### Computed band gaps of crystals that contain zirconium

For 8 crystals that contain zirconium, band gaps were calculated with RPBE in GPAW and are tabulated below. Geometries come from an earlier relaxation with PBE. The column of mean atomic mass follows directly from each formula.

| crystal | structure | mean atomic mass (u) | band gap (eV) |
|---|---|---|---|
| ZrMo2N3 | P-3m1 | 54.19 | 0.00 |
| ZrCdSb2 | P3m1 | 111.79 | 0.00 |
| ZrTiNb2O8 | P-42m | 37.74 | 0.00 |
| ZrSnSe4 | Imma | 87.64 | 0.00 |
| Zr2Co2SbP | R3m | 75.51 | 1.06 |
| Ca2ZrTiO6 | P4/mmm | 31.52 | 1.70 |
| ZrTiO4 | Pmc2_1 | 33.85 | 2.55 |
| ZrSiO4 | I4_1/a | 30.55 | 4.00 |

Crystals with a larger band gap mostly have a lower mean atomic mass. One departure: Zr2Co2SbP exceeds ZrTiNb2O8 in band gap (1.06 eV against 0.00 eV), while its mean atomic mass of 75.51 u is higher than the 37.74 u of ZrTiNb2O8. The mean band gap is 2.06 eV for the 4 crystals that contain oxygen and 0.27 eV for all others.